## Computed ionisation energy and band gap of films with (100) faces

For 19 films with (100) faces we calculated the ionisation energy and band gap with PBEsol in GPAW, and the table collects the results. These calculations use structures that were relaxed with a different method, r2SCAN.

```
crystal,crystal structure,film,ionisation energy (eV),band gap (eV)
KCdSb(100),P4/nmm,19.2 Å,3.20,0.254
Sn3TeSe2(100),Immm,8.7 Å,4.31,0.481
Si2Sn(100),I-4m2,"8.2 Å, H-capped",4.36,0.817
RbKS3(100),Cmc2_1,7.4 Å,4.49,1.563
RbAuI3(100),C2/m,5.9 Å,4.73,0.659
GaIn2SbAs2(100),Imm2,8.6 Å,4.80,1.007
In2AsN(100),Pmn2_1,5.8 Å,5.09,0.610
Mg5Te3Se2(100),C2/m,18.3 Å,5.22,1.124
NaNO2(100),Imm2,5.3 Å,5.22,2.231
B3P2N(100),Imm2,6.0 Å,5.44,0.886
AlGa2P3(100),C2,5.8 Å,5.47,0.502
AlGa4P5(100),Imm2,7.8 Å,5.48,1.258
Cd3Se2S(100),Imm2,6.5 Å,5.75,1.588
Cd3SeS2(100),Imm2,4.2 Å,5.94,2.215
InTlS2(100),I4/mcm,7.7 Å,5.97,1.279
ZrHfTi2O8(100),Imm2,10.1 Å,7.12,1.768
Ga2O3(100),C2/m,6.0 Å,7.20,2.159
CdSeO4(100),Pmn2_1,6.6 Å,7.74,2.354
SiO2(100),rutile,8.4 Å,8.46,4.680
```

If you scan the band gap column, the top value belongs to SiO2(100) with 4.680 eV and the bottom value to KCdSb(100) with 0.254 eV. In general, a higher ionisation energy comes with a larger band gap in this table, with some exceptions. AlGa2P3(100) and RbKS3(100) go against the trend. AlGa2P3(100) has the higher ionisation energy of the two (5.47 eV versus 4.49 eV), but its band gap of 0.502 eV is smaller than the 1.563 eV we get for RbKS3(100). Averaged over the 5 crystals that contain oxygen, the band gap is 2.638 eV. Over the remaining crystals it is 1.017 eV.